Computed with r2SCAN+rVV10 (unnamed code): effective electron mass, mean nearest-neighbour distance, density and effective hole mass for 9 crystals of space group C2/m.

```
crystal     electron mass (mₑ)  mean nearest-neighbour distance (Å)  density (g/cm³)  hole mass (mₑ)
PdSiS3                    0.55                                2.179            3.696           1.377
AlB3N4                    0.90                                1.495            2.684           1.309
Sc4BN5                    0.31                                2.074            4.167           0.373
PbSbS2Br                  0.35                                2.715            5.573           0.819
Sc6BN7                    0.29                                2.121            4.213           0.371
Ga3SeS2                   0.20                                2.353            4.306           0.404
Bi4Sb2Te8S                0.12                                3.028            7.094           0.160
PtSnS4                    0.44                                2.424            5.749           0.531
Pt2Sn3S10                 0.71                                2.468            5.391           1.449
```

Where the mean nearest-neighbour distance is larger, the density is mostly higher as well. One exception is PdSiS3. Its mean nearest-neighbour distance is larger than that of Sc4BN5 (2.179 Å vs 2.074 Å), but its density is lower (3.696 g/cm³ vs 4.167 g/cm³). The density ranges from 2.684 g/cm³ for AlB3N4 to 7.094 g/cm³ for Bi4Sb2Te8S.